## Calculated mean nearest-neighbour distance and electron affinity for films with (110) faces

We ran PBEsol calculations in GPAW on 8 films with (110) faces, and what you see in the table are the resulting mean nearest-neighbour distance and electron affinity.

| crystal | crystal structure | film | mean nearest-neighbour distance (Å) | electron affinity (eV) |
|---|---|---|---|---|
| AlAs(110) | zinc blende | 16.1 Å | 2.4489 | 4.45 |
| BaTe(110) | rock salt | 14.7 Å | 3.3936 | 2.71 |
| CdTe(110) | zinc blende | 18.4 Å | 2.7755 | 4.14 |
| In2Ge2O7(110) | C2/m | 5.2 Å | 1.8379 | 5.82 |
| SrTe(110) | – | 9 Å, Sr at the surface | 3.2081 | 2.61 |
| Sn2SeS3(110) | Imm2 | 10.5 Å | 2.5471 | 5.22 |
| MgV2O6(110) | C2/m | 13.0 Å | 1.7241 | 5.28 |
| CdS(110) | zinc blende | 10.4 Å | 2.4769 | 4.41 |

For mean nearest-neighbour distance, the two ends are BaTe(110) at 3.3936 Å and MgV2O6(110) at 1.7241 Å. Now compare electron affinity with mean nearest-neighbour distance: crystals with a larger electron affinity mostly have a smaller mean nearest-neighbour distance. Not every crystal fits, though. BaTe(110) has an electron affinity of 2.71 eV against 2.61 eV for SrTe(110), but its mean nearest-neighbour distance, at 3.3936 Å, is larger than the 3.2081 Å of SrTe(110). For Sn2SeS3(110) and MgV2O6(110) the electron affinity hardly differs (5.22 eV and 5.28 eV), while the mean nearest-neighbour distance clearly does (2.5471 Å and 1.7241 Å).